This table brings together 9 crystals of space group Amm2 and their maximum zone-centre phonon frequency without LO shift, shear modulus and minimum optical phonon frequency. The numbers come from PET-OMAD-S calculations run in UPET. We did not calculate the mean atomic mass. It is simply worked out from the chemical formula.

\begin{tabular}{lrrrr}
\hline
crystal & max. phonon at Γ, no LO shift (cm⁻¹) & shear modulus (GPa) & min. optical phonon at Γ (cm⁻¹) & mean atomic mass (u) \\
\hline
HfVSi4 & 455 & 83.8 & 140.85 & 56.96 \\
TaNbVN3 & 612 & 205.1 & 151.99 & 61.14 \\
Be7HgTe2Se6 & 563 & 38.9 & 29.56 & 62.04 \\
HfNbSi4 & 446 & 87.7 & 121.07 & 63.96 \\
ScZrGa2Ge2 & 271 & 47.6 & 103.26 & 70.15 \\
TaNbB2 & 597 & 183.5 & 184.34 & 73.87 \\
HfTaSi4 & 446 & 82.0 & 97.87 & 78.63 \\
Ti3Ta3Si4 & 477 & 112.6 & 98.58 & 79.88 \\
Ag7Au2Sn3 & 162 & 8.8 & 24.41 & 125.43 \\
\hline
\end{tabular}

As a rule of thumb, the maximum zone-centre phonon frequency without LO shift tends to be higher where the shear modulus is higher. There are exceptions. Not all crystals follow this pattern. The shear modulus is higher for HfNbSi4 (87.7 GPa) than for Be7HgTe2Se6 (38.9 GPa), whereas the maximum zone-centre phonon frequency without LO shift of HfNbSi4 (446 cm⁻¹) is lower than that of Be7HgTe2Se6 (563 cm⁻¹). The mean maximum zone-centre phonon frequency without LO shift is 552 cm⁻¹ among the 3 crystals that contain niobium, compared with 396 cm⁻¹ among the rest. The maximum zone-centre phonon frequency without LO shift ranges from 162 cm⁻¹ for Ag7Au2Sn3 up to 612 cm⁻¹ for TaNbVN3.